Table of volume per atom, phonon-limited resistivity at 300 K, minimum optical phonon frequency and Drude plasma energy for crystals of two elements

Below are the volume per atom, phonon-limited resistivity at 300 K, minimum optical phonon frequency and Drude plasma energy of 16 crystals of two elements. All values were calculated with PBEsol using the unnamed plane-wave code.

| crystal | structure | volume per atom (Å³) | resistivity from phonons at 300 K (μΩ cm) | min. optical phonon at Γ (cm⁻¹) | Drude plasma energy (eV) |
|---|---|---|---|---|---|
| Lu4O | Pm-3m | 21.04 | 50.96 | 110.5 | 3.96 |
| Pd5Mo | P-62m | 14.53 | 45.64 | 111.5 | 3.11 |
| Hf2Au | I4/mmm | 19.83 | 27.45 | 84.6 | 3.75 |
| BaSi2 | CdI2 type | 24.45 | 26.73 | 144.3 | 4.08 |
| Al5Mo | R32 | 15.16 | 19.39 | 168.4 | 4.08 |
| In3Ir2 | P-3m1 | 19.17 | 17.51 | 91.0 | 5.32 |
| Ta2C | CdI2 type | 13.61 | 14.82 | 129.0 | 3.59 |
| PtRh | P-3m1 | 14.37 | 13.62 | 44.7 | 7.11 |
| NbAu3 | P4/mmm | 16.99 | 11.58 | 66.8 | 6.42 |
| HfIr3 | Cu3Au type | 15.10 | 10.99 | 134.6 | 6.09 |
| Cu3Rh | Cmmm | 12.02 | 7.97 | 93.2 | 5.92 |
| Nb2Mo | P-3m1 | 16.65 | 7.64 | 175.7 | 8.18 |
| NaAg2 | cubic Laves | 20.17 | 5.20 | 63.5 | 6.04 |
| ZnNi | P4/mmm | 11.46 | 3.69 | 224.6 | 6.40 |
| NiCu | R-3m | 10.76 | 3.22 | 138.1 | 5.43 |
| Au3Pd | I4/mmm | 16.33 | 2.07 | 95.9 | 7.19 |

On the whole, the phonon-limited resistivity at 300 K goes down as the Drude plasma energy goes up, although some crystals may not fit the trend. PtRh and NiCu go against this. The Drude plasma energy of PtRh is higher (7.11 eV versus 5.43 eV), but its phonon-limited resistivity at 300 K, 13.62 μΩ cm, is higher than the 3.22 μΩ cm of NiCu. Lu4O comes out on top for phonon-limited resistivity at 300 K with 50.96 μΩ cm, while Au3Pd sits at the bottom with 2.07 μΩ cm.